The following table gives the work function, mean nearest-neighbour distance and density of states near the Fermi level of 10 films with (100) faces that contain germanium. The values are results of r2SCAN calculations carried out in the unnamed code.

<table>
<tr><th>crystal</th><th>crystal structure</th><th>film</th><th>work function (eV)</th><th>mean nearest-neighbour distance (Å)</th><th>DOS within 0.2 eV of the Fermi level (states/eV per atom)</th></tr>
<tr><td>V2CoRhGe2(100)</td><td>Pmn2_1</td><td>7.4 Å</td><td>4.68</td><td>2.32</td><td>0.9</td></tr>
<tr><td>ThGe2(100)</td><td>Cmmm</td><td>8.0 Å</td><td>4.09</td><td>2.73</td><td>0.9</td></tr>
<tr><td>Mo2SiGe(100)</td><td>–</td><td>10 Å, Mo at the surface</td><td>4.30</td><td>2.50</td><td>0.7</td></tr>
<tr><td>Y2Ni2Ge(100)</td><td>–</td><td>8 Å, Ni at the surface</td><td>3.47</td><td>2.55</td><td>0.7</td></tr>
<tr><td>WMo3Si2Ge2(100)</td><td>–</td><td>10 Å, W at the surface</td><td>4.41</td><td>2.50</td><td>0.6</td></tr>
<tr><td>Hf2Ti2Si6GeSn(100)</td><td>–</td><td>9 Å, Sn at the surface</td><td>4.10</td><td>2.56</td><td>0.5</td></tr>
<tr><td>BaCuAgGe2(100)</td><td>–</td><td>9 Å, Cu at the surface</td><td>3.46</td><td>2.67</td><td>0.4</td></tr>
<tr><td>NiPdGe2(100)</td><td>Pmn2_1</td><td>5.3 Å</td><td>4.45</td><td>2.36</td><td>0.4</td></tr>
<tr><td>Ni2SiGe(100)</td><td>P2_1</td><td>13.7 Å</td><td>4.68</td><td>2.33</td><td>0.4</td></tr>
<tr><td>Pt2SiGe(100)</td><td>–</td><td>8 Å, Ge at the surface</td><td>4.99</td><td>2.46</td><td>0.2</td></tr>
</table>

Pt2SiGe(100) shows the largest work function in the table (4.99 eV), BaCuAgGe2(100) the smallest (3.46 eV). On the whole, the mean nearest-neighbour distance is smaller where the work function is larger. The tendency fails for Pt2SiGe(100) relative to V2CoRhGe2(100): the work function is larger for Pt2SiGe(100) (4.99 eV, as against 4.68 eV), whereas the mean nearest-neighbour distance is larger (2.46 Å, as against 2.32 Å). Dividing the table by whether the crystals contain silicon gives a mean work function of 4.50 eV for the 5 that do and 4.03 eV for those that do not.